# Young's modulus and lattice parameter a for crystals of space group Pm that contain carbon

11 crystals of space group Pm that contain carbon, Young's modulus and lattice parameter a. All values calculated with GFN1-xTB in tblite.

| crystal | Young's modulus (GPa) | a (Å) |
|---|---|---|
| HfTi5C3N3 | 304.4 | 5.25 |
| TiSi8SnC10 | 278.8 | 5.50 |
| Si7SnC8 | 310.1 | 5.52 |
| Si8GeSnC10 | 309.9 | 5.53 |
| Si5SnC6 | 307.8 | 5.55 |
| HfSi5C6 | 235.9 | 5.61 |
| TaSi5C6 | 254.1 | 5.61 |
| Si5Ge3SnC3 | 121.2 | 6.12 |
| Si6SnC | 111.5 | 6.30 |
| Si10GeSn4C | 79.4 | 6.71 |
| Ge8Sn3C | 55.4 | 7.20 |

Crystals with a larger lattice parameter a mostly have a lower Young's modulus. The tendency does not hold for Si7SnC8 and HfTi5C3N3. Although the lattice parameter a of Si7SnC8 (5.52 Å) is larger than that of HfTi5C3N3 (5.25 Å), its Young's modulus (310.1 GPa) is higher than that of HfTi5C3N3 (304.4 GPa). A further exception is Si8GeSnC10. Its lattice parameter a of 5.53 Å is larger than that of TiSi8SnC10 (5.50 Å), but its Young's modulus of 309.9 GPa is higher than the 278.8 GPa of TiSi8SnC10. Crystals that contain germanium (4 of them) average 6.39 Å in lattice parameter a. The remaining crystals average 5.62 Å.